MACE calculations with MACE-MPA-0 supplied the volume per atom, shear modulus, formation energy and density of the 15 crystals that contain nitrogen tabulated below.

| crystal | volume per atom (Å³) | shear modulus (GPa) | formation energy (eV/atom) | density (g/cm³) |
|---|---|---|---|---|
| AlN (Pa-3) | 10.1 | 114.8 | -1.09 | 3.37 |
| Al2PN (R-3m) | 11.8 | 35.4 | -0.51 | 3.47 |
| Mg2SiSnN4 (Ama2) | 12.7 | 71.6 | -0.73 | 4.12 |
| Ga5InAs2N4 (Cm) | 15.8 | 33.7 | -0.17 | 5.85 |
| AlGa2In3N6 (Cm) | 13.6 | 66.1 | -0.35 | 6.07 |
| ZrVCN (P4/mmm) | 10.8 | 147.2 | -1.00 | 6.44 |
| ZrCrN2 (P-3m1) | 10.8 | 98.2 | -0.78 | 6.59 |
| Zr2V3N5 (R-3m) | 10.1 | 104.5 | -1.26 | 6.64 |
| TiNbN2 (Imma) | 10.2 | 120.4 | -1.37 | 6.85 |
| Sn3N4 (Fd-3m) | 13.3 | 78.7 | 0.12 | 7.37 |
| CrMo2N3 (P-3m1) | 9.5 | 191.4 | -0.42 | 8.32 |
| AlWN2 (P3m1) | 11.1 | 73.5 | -0.69 | 8.90 |
| Ta2Nb4C3N3 (Pm) | 11.3 | 115.3 | -0.63 | 9.93 |
| Hf3WMo2C3N3 (P31m) | 11.3 | 92.1 | -0.56 | 12.10 |
| Hf3MoN2 (Amm2) | 14.7 | 65.3 | -1.07 | 12.44 |

Of the crystals listed, CrMo2N3 has the highest shear modulus, 191.4 GPa, and Ga5InAs2N4 the lowest, 33.7 GPa. The volume per atom and the shear modulus mostly move in opposite directions in this table. Compared with AlN, ZrVCN has a larger volume per atom, 10.8 Å³ against 10.1 Å³. Even so, its shear modulus of 147.2 GPa is higher than that of AlN, 114.8 GPa. Likewise, Ta2Nb4C3N3 has a larger volume per atom than ZrCrN2 (11.3 Å³ compared with 10.8 Å³), while its shear modulus is higher, at 115.3 GPa against 98.2 GPa.